We calculated the formation energy, net spin moment per atom and band gap on the k-point mesh of 7 crystals that contain germanium. The method was PBE+U, and the program was VASP. Gaps under 0.1 eV are given as zero.

```
crystal              formation energy (eV/atom)  net moment per atom (μB)  gap on the k-point mesh (eV)
GdNi9Ge4 (I4/mcm)                        -0.387                       0.5                           0.0
MnZnGeO4 (Pnma)                          -2.007                       0.0                           1.4
Na2FeGeO4 (Pmn2_1)                       -1.972                       0.5                           1.6
KV3Ge2O9 (P6_3/mmc)                      -2.379                       0.4                           1.6
Ca2MnGeO5 (Cm)                           -2.678                       0.2                           1.8
LiCrGeO4 (Pnma)                          -2.281                       0.4                           2.7
EuCoGe (Pnma)                            -0.288                       2.3                           0.0
```

As a rule, the band gap on the k-point mesh is smaller where the formation energy is higher. The rule does not always hold. Among the departures from this tendency is Na2FeGeO4. Its formation energy of -1.972 eV/atom exceeds the -2.007 eV/atom of MnZnGeO4, whereas its band gap on the k-point mesh (1.6 eV) is larger than the 1.4 eV found for MnZnGeO4. EuCoGe has the highest formation energy in the table, -0.288 eV/atom. Ca2MnGeO5 has the lowest, -2.678 eV/atom.